Calculated surface energy and mean nearest-neighbour distance for films that contain magnesium

Below, the surface energy and mean nearest-neighbour distance of 10 films that contain magnesium are shown. These values were obtained from PET-OMat-S+D3(BJ) calculations in UPET.

| crystal | crystal structure | film | surface energy (J/m²) | mean nearest-neighbour distance (Å) |
|---|---|---|---|---|
| MgSiN2(010) | Pna2_1 | 13.0 Å | 2.4 | 1.80 |
| MgVO3(010) | Cmcm | 10.1 Å | 1.0 | 1.84 |
| Mg2SiSnN4(100) | I-4 | 7.1 Å | 3.1 | 1.86 |
| MgZnO2(010) | Pmc2_1 | 16.8 Å | 1.5 | 1.95 |
| MgSn2O3(010) | P2_1/m | 6.0 Å | 0.8 | 2.07 |
| Mg2CdO3(110) | I4/mmm | 8.9 Å | 0.8 | 2.13 |
| MgZnSe2(11-20) | P3m1 | 4.1 Å | 0.5 | 2.43 |
| MgSe(11-20) | wurtzite | 6.3 Å | 0.6 | 2.52 |
| MgSnAs2(110) | I-42d | 8.7 Å | 0.7 | 2.59 |
| MgZnCd3Te5(11-20) | R3m | 9.0 Å | 0.4 | 2.73 |

The surface energy and the mean nearest-neighbour distance tend to move in opposite directions. A higher surface energy is mostly found with a smaller mean nearest-neighbour distance. MgSnAs2(110) is an exception. Its surface energy is higher than that of MgZnSe2(11-20) (0.7 J/m² against 0.5 J/m²). Yet its mean nearest-neighbour distance, 2.59 Å, is larger than that of MgZnSe2(11-20), 2.43 Å. At the top of the range in surface energy stands Mg2SiSnN4(100), with 3.1 J/m². At the bottom stands MgZnCd3Te5(11-20), with 0.4 J/m².